We calculated the densities for 15 crystals of two elements using rSCAN in GPAW, and the results are gathered in the table. The mean atomic mass is not a calculated result. It follows directly from the chemical formula.

```
crystal    structure  mean atomic mass (u)  density (g/cm³)
InSn            P3m1                116.76             7.23
TaN          WC type                 97.48            15.06
CuTe       rock salt                 95.57             7.80
Nb3Ga          Pm-3n                 87.11             8.46
Nb3Al          Pm-3n                 76.43             7.33
CuBr     zinc blende                 71.72             5.23
Cu2Se          Pn-3m                 68.69             4.94
SnC         wurtzite                 65.36             6.82
InN        rock salt                 64.41             8.52
SrS        rock salt                 59.84             3.62
YMg3           Fm-3m                 40.46             2.75
VSi2          I4/mmm                 35.70             4.68
TiC        rock salt                 29.94             4.92
AlP        rock salt                 28.98             3.00
AlB2          P6/mmm                 16.20             3.20
```

The highest density in the table belongs to TaN, at 15.06 g/cm³. At the other end, YMg3 has the lowest density, at 2.75 g/cm³. As a rough rule in this set, the higher the mean atomic mass, the higher the density, with some pairs breaking the pattern. Compare InSn with InN. The mean atomic mass is 116.76 u for InSn and 64.41 u for InN, so InSn has the higher mean atomic mass. Even so, its density is lower: 7.23 g/cm³ against 8.52 g/cm³. Although the atoms of InSn are heavier than those of InN, each takes more room (26.823 Å³ against 12.557 Å³). As density is mean atomic mass divided by volume per atom, this makes InSn the less dense one.